### Calculated elastic constant C13, elastic constant C33 and elastic constant C44 of crystals of two elements

The table below lists the elastic constant C13, elastic constant C33 and elastic constant C44 of 9 crystals of two elements, all calculated with BLYP in VASP 6.6.1.

```
crystal,structure,C13 (GPa),C33 (GPa),C44 (GPa)
AlSb,wurtzite,16,96.03,23.64
InP,wurtzite,21,103.65,24.39
GaP,wurtzite,21,154.97,40.83
AlP,wurtzite,31,164.94,40.84
NbAl,P4/mmm,94,187.42,81.52
WB2,P6/mmm,205,352.73,89.26
TiAl,P4/mmm,76,154.78,92.33
MoB2,P6/mmm,181,376.36,111.42
BP,wurtzite,15,420.04,135.56
```

At 135.56 GPa, the elastic constant C44 of BP is highest among these crystals, and at 23.64 GPa, that of AlSb is lowest. On the whole, the elastic constant C33 follows the elastic constant C44, with crystals of higher elastic constant C44 mostly showing a higher elastic constant C33. Comparing TiAl with AlP shows a departure from the tendency: TiAl has the higher elastic constant C44 (92.33 GPa versus 40.84 GPa) but the lower elastic constant C33 (154.78 GPa versus 164.94 GPa).